The entries in the table are the transverse speed of sound and elastic constant C11 of 14 crystals of space group P31m, computed with PET-OMat-S in UPET.

| crystal | transverse speed of sound (km/s) | C11 (GPa) |
|---|---|---|
| Al2Ga3InN6 | 4.40 | 316.3 |
| ScAl2Ga3N6 | 4.48 | 306.9 |
| TaSi5C6 | 5.19 | 390.7 |
| Sc3Al3In5BN12 | 3.47 | 245.9 |
| Al5GaP2N4 | 4.84 | 238.5 |
| Zn3Cd3TeSe3S2 | 1.98 | 74.8 |
| Mg6Te5Se | 1.89 | 55.5 |
| Al3GaB2Sb6 | 2.61 | 97.3 |
| ZnCd5SeS5 | 2.00 | 78.1 |
| Cd5HgSeS5 | 1.79 | 73.6 |
| Zn6Te3SeS2 | 2.12 | 83.6 |
| ScIn5N6 | 2.96 | 198.5 |
| AlIn5N6 | 3.16 | 221.8 |
| AlGa5Sb6 | 2.33 | 84.0 |

The highest transverse speed of sound in the table belongs to TaSi5C6 (5.19 km/s), the lowest to Cd5HgSeS5 (1.79 km/s). The transverse speed of sound and the elastic constant C11 go roughly hand in hand: a higher transverse speed of sound usually comes with a higher elastic constant C11.

Al5GaP2N4 and Al2Ga3InN6 show that the rule can fail. The transverse speed of sound is higher for Al5GaP2N4 (4.84 km/s) than for Al2Ga3InN6 (4.40 km/s), whereas the elastic constant C11 is lower for Al5GaP2N4 (238.5 GPa) than for Al2Ga3InN6 (316.3 GPa). Taking the 5 crystals that contain selenium as one group and the rest as another, the mean transverse speed of sound comes to 1.96 km/s and 3.72 km/s.